## Computed minimum optical phonon frequency and mean nearest-neighbour distance for crystals of space group P4/nmm

The table collects SevenNet-0+D3(BJ) results from SevenNet 0.13.0 for the minimum optical phonon frequency and mean nearest-neighbour distance of 9 crystals of space group P4/nmm. Unlike the other columns, the mean atomic mass comes directly from the formula rather than from the calculations.

```
crystal  min. optical phonon at Γ (cm⁻¹)  mean nearest-neighbour distance (Å)  mean atomic mass (u)
BaPbF4                            −37.51                                 2.41                  70.1
AgI                                25.54                                 2.87                 117.4
SrZnNF                             53.20                                 2.28                  46.5
CaPbF4                           −104.14                                 2.30                  53.9
LiInO2                             53.41                                 2.00                  38.4
SrPbF4                            −80.53                                 2.36                  61.8
SrIF                               54.93                                 2.81                  77.8
CsRbS                              25.26                                 3.27                  83.5
RbKS                               51.08                                 3.17                  52.2
```

Of all crystals listed, CsRbS shows the largest mean nearest-neighbour distance, at 3.27 Å, while LiInO2 shows the smallest, at 2.00 Å. The mean nearest-neighbour distance and the mean atomic mass follow a common tendency, with a larger mean nearest-neighbour distance generally going with a higher mean atomic mass. The tendency does not hold for RbKS and BaPbF4. With a mean nearest-neighbour distance of 3.17 Å, RbKS exceeds BaPbF4 (2.41 Å) in this respect, but its mean atomic mass of 52.2 u is lower than that of BaPbF4, which is 70.1 u. Moving one element down its group gives the series CaPbF4 2.30 Å, SrPbF4 2.36 Å, BaPbF4 2.41 Å, and the mean nearest-neighbour distance grows at each step. In the phonon table, we report imaginary frequencies as negative values. Any such value means that the structure is unstable in the given form.